For 7 point defects in crystals that contain phosphorus, the table reports the change in volume per atom, density of states near the Fermi level and distance to the site's neighbours. These are calculated values: the unnamed code was used with r2SCAN+D3(BJ)-ATM throughout.

\begin{tabular}{lrrrrr}
\hline
crystal & crystal structure & defect & change in volume (\%) & DOS within 0.4 eV of the Fermi level (states/eV per atom) & mean distance to neighbours (Å) \\
\hline
Nb4P3C & P3m1 & 5.56\% S & 0.258 & 0.45 & 2.6358 \\
Pd3P & Pnma & Te-doped, cell of 32 atoms & 2.872 & 0.36 & 2.6138 \\
Sn4As3P & Pm-3m & Sb-doped, cell of 32 atoms & 0.128 & 0.32 & 2.8460 \\
MoP2 & Cmc2\_1 & Zr-doped, cell of 36 atoms & 1.920 & 0.20 & 2.5882 \\
Sc5PN4 & R-3m & S-doped, cell of 40 atoms & 2.462 & 0.15 & 2.4308 \\
SrCuP & P6\_3/mmc & Ge-doped, cell of 24 atoms & 1.536 & 0.14 & 2.4153 \\
In3AsPN & P3m1 & Ge-doped, cell of 54 atoms & -0.104 & 0.10 & 2.5625 \\
\hline
\end{tabular}

The density of states near the Fermi level and the distance to the site's neighbours tend to go together in this table: a higher density of states near the Fermi level usually comes with a larger distance to the site's neighbours. Compare Nb4P3C with 5.56% S with Sb-doped Sn4As3P. Although Nb4P3C with 5.56% S has the higher density of states near the Fermi level (0.45 states/eV per atom, against 0.32 states/eV per atom for Sb-doped Sn4As3P), its distance to the site's neighbours of 2.6358 Å is smaller than the 2.8460 Å of Sb-doped Sn4As3P. The density of states near the Fermi level ranges from 0.10 states/eV per atom for Ge-doped In3AsPN to 0.45 states/eV per atom for Nb4P3C with 5.56% S.